Volume per atom and formation energy of crystals of space group Cm that contain phosphorus

This table covers 20 crystals of space group Cm that contain phosphorus. For each, it gives the volume per atom and formation energy, calculated with PET-OMat-S+D3(BJ) in UPET.

| crystal | volume per atom (Å³) | formation energy (eV/atom) |
|---|---|---|
| AlB5PN5 | 12.1 | -0.9414 |
| TaNb3As2P2 | 16.4 | -0.8644 |
| AlGa2P3 | 20.2 | -0.4621 |
| Ga2AsP | 21.5 | -0.3426 |
| AlGa3InAsP4 | 21.6 | -0.3631 |
| Al3GaIn2P6 | 21.9 | -0.4045 |
| Al4As3P | 22.1 | -0.4434 |
| AlGa4As4P | 22.3 | -0.3328 |
| Ga5As4P | 22.4 | -0.3098 |
| AlGa2SbP2 | 22.7 | -0.3031 |
| Al2GaInAs2P2 | 22.7 | -0.3457 |
| AlGaIn2AsP3 | 23.4 | -0.2984 |
| AsPN2Cl4 | 23.6 | -0.5194 |
| AlGaIn2As3P | 24.8 | -0.2571 |
| Al2GaInSb2P2 | 25.6 | -0.1568 |
| Al7InSb4As2P2 | 25.7 | -0.2115 |
| AlInSbP | 26.9 | -0.1764 |
| Al5In3Sb4As2P2 | 27.0 | -0.1592 |
| Al3In5Sb4As2P2 | 28.5 | -0.1199 |
| Al3In3Sb5P | 30.2 | -0.0743 |

The highest formation energy in the table belongs to Al3In3Sb5P (-0.0743 eV/atom). The lowest formation energy belongs to AlB5PN5 (-0.9414 eV/atom). Crystals with a higher formation energy tend to have a larger volume per atom. An exception is Ga2AsP. Its formation energy of -0.3426 eV/atom is higher than the -0.5194 eV/atom of AsPN2Cl4. Its volume per atom of 21.5 Å³ is smaller than the 23.6 Å³ of AsPN2Cl4. On average, the formation energy is -0.1716 eV/atom for the 7 crystals that contain antimony. For the rest, it is -0.4527 eV/atom.